PBEsol calculations in PySCF gave the electron affinity, band gap and ionisation energy listed here for 9 films that contain sulfur. Each structure was first relaxed with r2SCAN.

| crystal | crystal structure | film | electron affinity (eV) | band gap (eV) | ionisation energy (eV) |
|---|---|---|---|---|---|
| Li2S(110) | antifluorite | 4.0 Å | 1.885 | 3.581 | 5.5 |
| KInS2(11-20) | R-3m | 7.9 Å | 2.755 | 2.346 | 5.1 |
| ZnPbS2(11-20) | R3m | 3.9 Å | 3.335 | 1.954 | 5.3 |
| Cd3Se2S(010) | Cmc2_1 | 7.4 Å | 4.317 | 1.446 | 5.8 |
| PbSnS2(010) | Amm2 | 8.1 Å | 4.137 | 1.032 | 5.2 |
| Cd2SeS(10-10) | P6_3mc | 11.0 Å | 4.717 | 0.892 | 5.6 |
| SnPb4Se3S2(11-20) | R-3m | 8.5 Å | 3.531 | 0.882 | 4.4 |
| Zr2HfS6(0001) | P-3m1 | 8.7 Å | 4.902 | 0.682 | 5.6 |
| PtS(101) | P4_2/mmc | 12.1 Å | 4.977 | 0.307 | 5.3 |

Broadly, electron affinity and band gap run opposite, so a larger electron affinity usually means a smaller band gap. Cd3Se2S(010) goes against this: its electron affinity is larger than that of SnPb4Se3S2(11-20) (4.317 eV against 3.531 eV), yet its band gap is larger (1.446 eV against 0.882 eV). The electron affinity is largest for PtS(101), at 4.977 eV, and smallest for Li2S(110), at 1.885 eV.